The table below lists the mean nearest-neighbour distance, effective electron mass and minimum direct gap of 13 crystals of space group Cm, calculated with PBE in CP2K.

| crystal | mean nearest-neighbour distance (Å) | electron mass (mₑ) | minimum direct gap (eV) |
|---|---|---|---|
| AlGa2As3 | 2.49 | 0.038 | 0.44 |
| Ge3TeSeS | 2.62 | 0.187 | 0.58 |
| AlGaIn4P6 | 2.49 | 0.071 | 0.78 |
| MgCd2Te2Se | 2.72 | 0.083 | 0.82 |
| AlGaInN3 | 1.97 | 0.152 | 1.15 |
| SiGe2PbS5 | 2.37 | 0.534 | 1.16 |
| Si5SnC6 | 1.91 | 0.288 | 1.66 |
| ZrTa2HgO8 | 1.98 | 0.781 | 1.74 |
| Y2GaN3 | 2.11 | 0.283 | 1.79 |
| LuGa3O6 | 1.91 | 0.283 | 2.11 |
| LuNb2AlO8 | 1.92 | 1.260 | 3.33 |
| La2SiGeO7 | 1.83 | 0.503 | 4.23 |
| MgH4BrClO2 | 1.41 | 0.383 | 4.30 |

MgCd2Te2Se tops the table for mean nearest-neighbour distance with 2.72 Å, while MgH4BrClO2 comes last with 1.41 Å. The minimum direct gap and the mean nearest-neighbour distance broadly move in opposite directions: crystals with a larger minimum direct gap mostly show a smaller mean nearest-neighbour distance. The tendency does not hold for MgCd2Te2Se and AlGa2As3. The minimum direct gap is 0.82 eV for MgCd2Te2Se and 0.44 eV for AlGa2As3, while the mean nearest-neighbour distance is 2.72 Å and 2.49 Å respectively, so the mean nearest-neighbour distance of MgCd2Te2Se is larger. A second departure from the trend is found for Y2GaN3 and AlGaInN3. Although the minimum direct gap of Y2GaN3 is larger (1.79 eV compared with 1.15 eV), its mean nearest-neighbour distance is larger, at 2.11 Å against 1.97 Å for AlGaInN3.